Computed distance to the site's neighbours, maximum gap near the Fermi level and change in volume per atom of point defects in crystals that contain gallium

The table lists distance to the site's neighbours, maximum gap near the Fermi level and change in volume per atom for 9 point defects in crystals that contain gallium. All values were calculated with PBEsol in the unnamed plane-wave code.

```
crystal     crystal structure                      defect  mean distance to neighbours (Å)  max. gap near the Fermi level (eV)  change in volume (%)
AlGa2N3                  Imm2                      25% Sn                           2.1240                               1.530                   6.8
GaIn3O6                    R3  Zr-doped, cell of 40 atoms                           2.1203                               1.482                   0.9
AlGa2InO6                  Cm  Zn-doped, cell of 40 atoms                           1.9742                               1.718                   0.6
ZnAlGaSe4                 I-4  Ge-doped, cell of 35 atoms                           2.5399                               1.114                   0.6
AlGa3InBP6                 P1  Ge-doped, cell of 48 atoms                           2.4221                               0.853                   0.4
Al4Ga3AsP6                R3m  Ge-doped, cell of 42 atoms                           2.3949                               0.678                   0.2
Ga7As3P4                   R3  Zn-doped, cell of 28 atoms                           2.3755                               1.156                  −0.3
Sc5GaN6                  C2/m  Mg-doped, cell of 24 atoms                           2.2424                               0.594                  −0.5
Sc2GaInN4                R-3m  Si-doped, cell of 32 atoms                           2.0320                               1.523                  −1.3
```

Sorting by the maximum gap near the Fermi level roughly sorts the crystals by the distance to the site's neighbours in reverse. The tendency does not hold for Ge-doped ZnAlGaSe4 and Mg-doped Sc5GaN6. Ge-doped ZnAlGaSe4 has a larger maximum gap near the Fermi level (1.114 eV vs. 0.594 eV). Its distance to the site's neighbours is nonetheless larger (2.5399 Å vs. 2.2424 Å).

For the distance to the site's neighbours, Zn-doped AlGa2InO6 marks the low end of the table and Ge-doped ZnAlGaSe4 the high end. The mean distance to the site's neighbours is 2.3975 Å among the 3 crystals that contain phosphorus. It is 2.1721 Å among the others.